## Calculated values of density of states near the Fermi level and mean nearest-neighbour distance for crystals with the fcc structure

For 9 crystals with the fcc structure, the following table gives the density of states near the Fermi level and mean nearest-neighbour distance. These values come from calculations with PBEsol+SOC, carried out in VASP 6.6.1.

| crystal | DOS within 0.2 eV of the Fermi level (states/eV per atom) | mean nearest-neighbour distance (Å) |
|---|---|---|
| Cu | 0.296 | 2.523 |
| Ir | 0.911 | 2.713 |
| Mo | 1.232 | 2.804 |
| W | 0.998 | 2.831 |
| Al | 0.407 | 2.837 |
| Ag | 0.263 | 2.863 |
| Ta | 1.289 | 2.951 |
| Li | 0.497 | 3.050 |
| Pb | 0.515 | 3.490 |

The two ends of the table in mean nearest-neighbour distance are Pb, with 3.490 Å, and Cu, with 2.523 Å, the former having the largest mean nearest-neighbour distance and the latter the smallest mean nearest-neighbour distance. Comparing the mean nearest-neighbour distance with the density of states near the Fermi level across the table, we find no consistent pattern connecting them. A close similarity in mean nearest-neighbour distance does not guarantee one in density of states near the Fermi level. Mo (2.804 Å) and Al (2.837 Å) are a case in point, with a density of states near the Fermi level of 1.232 states/eV per atom and 0.407 states/eV per atom.